Calculated band gap, electron affinity and ionisation energy for films with (001) faces

The values in the following table are the band gap, electron affinity and ionisation energy of 12 films with (001) faces. I obtained them from HSE06@PBE calculations carried out in GPAW. The structures used here had been relaxed beforehand with PBEsol, not with the method of the calculations themselves.

<table>
<tr><th>crystal</th><th>crystal structure</th><th>film</th><th>band gap (eV)</th><th>electron affinity (eV)</th><th>ionisation energy (eV)</th></tr>
<tr><td>MgTa2O6(001)</td><td>P4_2/mnm</td><td>4.6 Å</td><td>3.660</td><td>5.1</td><td>8.71</td></tr>
<tr><td>RuP4(001)</td><td>P-1</td><td>18.6 Å</td><td>1.131</td><td>4.4</td><td>5.50</td></tr>
<tr><td>Si(001)</td><td>diamond</td><td>21.8 Å, H-capped</td><td>1.397</td><td>3.7</td><td>5.11</td></tr>
<tr><td>PbSe(001)</td><td>rock salt</td><td>9.2 Å</td><td>1.080</td><td>3.6</td><td>4.65</td></tr>
<tr><td>SiGeO4(001)</td><td>P2_1/c</td><td>4.7 Å</td><td>6.258</td><td>3.3</td><td>9.59</td></tr>
<tr><td>SiGeN2O(001)</td><td>P2_1</td><td>19.3 Å</td><td>4.264</td><td>3.2</td><td>7.47</td></tr>
<tr><td>SiGe(001)</td><td>C2/m</td><td>6.7 Å, H-capped</td><td>2.196</td><td>3.2</td><td>5.39</td></tr>
<tr><td>ZrSiO4(001)</td><td>I4_1/a</td><td>7.8 Å</td><td>6.298</td><td>2.4</td><td>8.72</td></tr>
<tr><td>ZrO2(001)</td><td>P4_2/mnm</td><td>6.5 Å</td><td>5.933</td><td>1.8</td><td>7.71</td></tr>
<tr><td>ZrHfO4(001)</td><td>P2_1</td><td>10.4 Å</td><td>4.476</td><td>1.3</td><td>5.77</td></tr>
<tr><td>BaCl2(001)</td><td>Pnma</td><td>14.0 Å</td><td>6.433</td><td>1.2</td><td>7.60</td></tr>
<tr><td>RbF(001)</td><td>rock salt</td><td>8.4 Å</td><td>6.793</td><td>0.7</td><td>7.48</td></tr>
</table>

- The largest electron affinity in the table belongs to MgTa2O6(001) (5.1 eV), the smallest to RbF(001) (0.7 eV).
- Where one crystal has a larger band gap than another, its electron affinity is usually smaller.
- The electron affinity of MgTa2O6(001) is larger than that of PbSe(001) (5.1 eV against 3.6 eV), even though MgTa2O6(001) has the larger band gap (3.660 eV against 1.080 eV).
- I also find the tendency broken by SiGeO4(001) and ZrHfO4(001). The band gap of SiGeO4(001) is larger, 6.258 eV compared with 4.476 eV for ZrHfO4(001), but its electron affinity is larger, at 3.3 eV against 1.3 eV.
- A mean electron affinity of 1.8 eV for the 3 crystals that contain zirconium stands against a mean of 3.2 eV for all others.